For 10 crystals of three elements we calculated the shear modulus and mean nearest-neighbour distance with PBEsol+D3, using SIESTA 5.4.2, and the results are collected in the following table.

```
crystal               shear modulus (GPa)  mean nearest-neighbour distance (Å)
NaAgBr2 (R-3m)                      12.89                               2.8592
Cd4TeSe3 (P-43m)                    13.73                               2.6450
KNaH2 (P4/mmm)                      14.09                               2.6159
In3AsP2 (C222_1)                    29.08                               2.5609
ZnCdSe2 (R3m)                       16.61                               2.4919
Ga3AlAs4 (P-43m)                    41.74                               2.4509
LiZnP (half-Heusler)                54.06                               2.4425
ZnGa2O4 (spinel)                    81.06                               1.9748
AlCuO2 (R-3m)                       71.97                               1.8672
Mg3H4O5 (P-3m1)                     49.72                               1.3526
```

On the whole, the shear modulus goes down as the mean nearest-neighbour distance goes up: where the mean nearest-neighbour distance is larger, the shear modulus tends to be lower. Not every pair fits. ZnGa2O4 has a mean nearest-neighbour distance of 1.9748 Å and Mg3H4O5 one of 1.3526 Å, so the mean nearest-neighbour distance of ZnGa2O4 is larger, but the shear modulus of ZnGa2O4 is higher: 81.06 GPa, compared with 49.72 GPa for Mg3H4O5.